The table below gives shear modulus, electronic permittivity and minimum direct gap for 8 crystals of space group I-4m2 that contain oxygen, calculated with LDA using VASP 6.6.1.

```
crystal    shear modulus (GPa)  electronic relative permittivity  minimum direct gap (eV)
YTaO4                    29.69                               4.5                    2.991
ZrGeO4                   56.09                               4.4                    3.544
ScTaSi2O8               115.26                               4.4                    4.009
Hf2SiSnO8                71.53                               4.3                    3.578
LuTaSi2O8               108.51                               4.2                    3.703
HfGeO4                   61.98                               4.2                    3.606
YTaSi2O8                103.12                               4.2                    3.688
SnSiO4                   71.81                               3.6                    2.881
```

As a rule, the shear modulus is higher where the minimum direct gap is larger. This is a tendency, not a strict law. ZrGeO4 and SnSiO4 go against this tendency. ZrGeO4 has the larger minimum direct gap of the two (3.544 eV against 2.881 eV), yet its shear modulus (56.09 GPa) is lower than that of SnSiO4 (71.81 GPa).